# Table of maximum shift of a host atom and defect formation energy for sulfur interstitials in crystals that contain sulfur

Each row of the table is one of 21 sulfur interstitials in crystals that contain sulfur. The columns give the maximum shift of a host atom and defect formation energy. All entries were obtained with PET-OMat-S in UPET 0.3.1.

\begin{tabular}{lrrrr}
\hline
crystal & crystal structure & defect & max. shift of a host atom (Å) & defect formation energy (eV) \\
\hline
Cd5SeS4 & R3m & S interstitial, cell of 31 atoms & 1.49 & 1.5 \\
Cd3Hg3Se5S & P3m1 & S interstitial, cell of 37 atoms & 1.41 & 1.2 \\
Co3S4 & Fd-3m & S interstitial, cell of 29 atoms & 1.31 & 3.4 \\
Sn2SeS3 & Ima2 & S interstitial, cell of 25 atoms & 1.20 & 1.2 \\
Cd4Se3S & P3m1 & S interstitial, cell of 33 atoms & 1.20 & 1.3 \\
Cd6SeS5 & Cm & S interstitial, cell of 25 atoms & 1.19 & 1.4 \\
Zn2Cd2Se3S & Pm & S interstitial, cell of 33 atoms & 1.18 & 1.2 \\
Y2CS & R-3m & S interstitial, cell of 29 atoms & 1.16 & 1.4 \\
Li2CuS2 & P-4m2 & S interstitial, cell of 31 atoms & 1.11 & 0.3 \\
Cd2SeS & P3m1 & S interstitial, cell of 37 atoms & 1.08 & 1.2 \\
NaYS2 & R-3m & S interstitial, cell of 29 atoms & 1.07 & 1.5 \\
BaNa2S2 & P-3m1 & S interstitial, cell of 31 atoms & 1.05 & 0.6 \\
ZnS & zinc blende & S interstitial, cell of 33 atoms & 1.03 & 4.0 \\
TaCu3S4 & P-43m & S interstitial, cell of 33 atoms & 1.01 & 1.4 \\
Sr4Se3S & Pm-3m & S interstitial, cell of 33 atoms & 1.01 & 0.9 \\
Pb2SeS & R-3m & S interstitial, cell of 29 atoms & 0.98 & 1.2 \\
CdS & rock salt & S interstitial, cell of 33 atoms & 0.98 & 1.5 \\
MnS & R-3m & S interstitial, cell of 29 atoms & 0.97 & 3.4 \\
LaMo6S8 & R-3 & S interstitial, cell of 31 atoms & 0.65 & 1.9 \\
ZrTiS4 & P2\_1/m & S interstitial, cell of 25 atoms & 0.37 & 2.0 \\
Ta5AuS & F-43m & S interstitial, cell of 29 atoms & 0.17 & -0.7 \\
\hline
\end{tabular}

No crystal in the table exceeds the maximum shift of a host atom of the S interstitial in Cd5SeS4, which is 1.49 Å. None falls below that of the S interstitial in Ta5AuS, which is 0.17 Å. Sorting the crystals by defect formation energy does not put them in any clear order of maximum shift of a host atom. The 9 crystals that contain selenium have a mean maximum shift of a host atom of 1.19 Å. The others have a mean of 0.91 Å. The defects are neutral. Their energies refer to atoms exchanged with the pure elements.